Here we have 10 crystals of space group Cm that contain iridium, and for each one the table lists the shear modulus and lattice parameter c, which we calculated with MACE-MPA-0 in MACE.

| crystal | shear modulus (GPa) | c (Å) |
|---|---|---|
| Al5Ni2Cu2Ir | 69.52 | 6.88 |
| Al5CoIr | 44.04 | 7.96 |
| Al5Ni2CuPtIr | 64.25 | 6.98 |
| Co2Ni4PtIrSi8 | 80.20 | 7.81 |
| Al5Ni2Pt2Ir | 64.94 | 7.04 |
| Co2Pt5IrSi8 | 82.27 | 5.42 |
| Ni5Pd2IrSi8 | 71.24 | 7.94 |
| Ir4SiGe3 | 72.39 | 5.46 |
| Ni3Pd2Ir3Si8 | 76.35 | 8.03 |
| NiPd2Ir5Si8 | 83.88 | 8.16 |

Shear modulus and lattice parameter c don't seem to be connected in any clear way for these crystals. For shear modulus, the two ends are NiPd2Ir5Si8 at 83.88 GPa and Al5CoIr at 44.04 GPa.